Computed maximum gap near the Fermi level and maximum atomic spin moment of point defects in crystals that contain magnesium

This table collects calculated maximum gap near the Fermi level and maximum atomic spin moment for 10 point defects in crystals that contain magnesium. The method throughout is BLYP, and the program is SIESTA 5.4.2. Before these calculations, the structures had been relaxed with another method, r2SCAN.

```
crystal	crystal structure	defect	max. gap near the Fermi level (eV)	max. spin moment of an atom (μB)
Ba3MgTaNbO9	P3m1	Ba vacancy (site 1 of 3), cell of 29 atoms	2.86	0.39
MgZn2O3	P6_3mc	Zn vacancy (site 1 of 2), cell of 47 atoms	1.62	0.46
MgScSe2I	I-4m2	Zr-doped, cell of 25 atoms	1.59	0.59
MgMoO4	P2/c	12.5% P	0.92	0.64
Mg2TiGeO6	R3	Mg vacancy (site 2 of 2), cell of 39 atoms	3.16	0.34
La2MgGeO6	R-3	Al-doped, cell of 40 atoms	4.33	0.06
MgScGaO4	R3m	Ag-doped, cell of 28 atoms	1.69	0.39
MgTiO3	C2/m	O vacancy (3-fold site), cell of 29 atoms	2.20	0.74
MgGeN2	Pna2_1	B-doped, cell of 32 atoms	2.82	0.36
MgZn7O8	Cm	Zn vacancy (site 1 of 5), cell of 31 atoms	1.41	0.40
```

As a rule, crystals with a larger maximum atomic spin moment have a smaller maximum gap near the Fermi level, though the tendency is not strict. The O vacancy in MgTiO3 and the Zn vacancy in MgZn7O8 show an exception. The maximum atomic spin moment is larger for the O vacancy in MgTiO3 (0.74 μB, against 0.40 μB for the Zn vacancy in MgZn7O8), yet the maximum gap near the Fermi level of the O vacancy in MgTiO3 is larger: 2.20 eV against 1.41 eV. The largest maximum gap near the Fermi level in the table belongs to Al-doped La2MgGeO6 (4.33 eV). The smallest maximum gap near the Fermi level belongs to MgMoO4 with 12.5% P (0.92 eV).